Sheets that contain zirconium: mean nearest-neighbour distance and minimum direct gap

Here we compare 17 sheets that contain zirconium. For each, the table gives the mean nearest-neighbour distance and minimum direct gap. These were calculated with PBE+D3(BJ), using GPAW 26.7.0.

```
crystal,form,mean nearest-neighbour distance (Å),minimum direct gap (eV)
ZrHf3Se4S4,single layer,2.59,0.7
Zr2HfS6,2 layers,2.55,1.2
Zr2Se3S3,single layer,2.42,0.5
ZrHfSe4,2 layers,2.67,0.3
ZrHfSnSe6,2 layers,2.66,0.8
ZrPbS2F2,single layer,2.42,2.0
ZrSeS,"parallel, Se over Se",2.60,1.2
ZrAsBr,"parallel, As over Br",2.69,1.3
ZrTiSeS5,2 layers,2.34,0.3
ZrSe3,single layer,2.56,0.5
ZrHfTeO3,2 layers,2.18,1.3
ZrSe2,5 layers,2.70,1.0
ZrBrN,"parallel, Br over N",2.39,2.0
ZrTeSe,single layer,2.75,0.6
ZrS2,"turned 180°, S over Zr",2.56,1.6
Zr3TiSe8,single layer,2.56,0.6
ZrHfP2Cl2,2 layers,2.56,1.2
```

For these crystals, the minimum direct gap and the mean nearest-neighbour distance appear unrelated. The largest mean nearest-neighbour distance in the table is that of ZrTeSe. The smallest is that of ZrHfTeO3.